This section reports calculated surface energy and mean nearest-neighbour distance for 12 films with (0001) faces that contain tin. All values were obtained with MACE-MPA-0 as implemented in MACE.

| crystal | crystal structure | film | surface energy (J/m²) | mean nearest-neighbour distance (Å) |
|---|---|---|---|---|
| Mg3Sn(0001) | P6_3/mmc | 12.9 Å | 0.5 | 3.143 |
| MgSnO3(0001) | R-3 | 9.5 Å | 1.0 | 2.010 |
| Sn3N4(0001) | P6_3/m | 3.4 Å | 0.8 | 2.063 |
| Cu3Sn(0001) | P6_3/mmc | 8.6 Å | 0.8 | 2.647 |
| ZnSnO3(0001) | R-3 | 9.4 Å | 0.5 | 2.000 |
| CaSnO3(0001) | R-3 | 15.2 Å | 0.9 | 2.125 |
| Mn3Sn(0001) | P6_3/mmc | 6.4 Å | 1.2 | 2.670 |
| Li5Sn2(0001) | R-3m | 19.8 Å | 0.6 | 2.784 |
| CdSnO3(0001) | R-3 | 15.0 Å | 0.6 | 2.110 |
| MoSn2(0001) | P6_222 | 4.9 Å | 0.9 | 2.826 |
| SnO2(0001) | P3_221 | 6.4 Å | 0.6 | 2.006 |
| MoSiSn(0001) | P3_212 | 11.7 Å | 0.8 | 2.622 |

The largest mean nearest-neighbour distance in the table belongs to Mg3Sn(0001) (3.143 Å), the smallest to ZnSnO3(0001) (2.000 Å). For the crystals listed, the surface energy gives no reliable indication of the mean nearest-neighbour distance.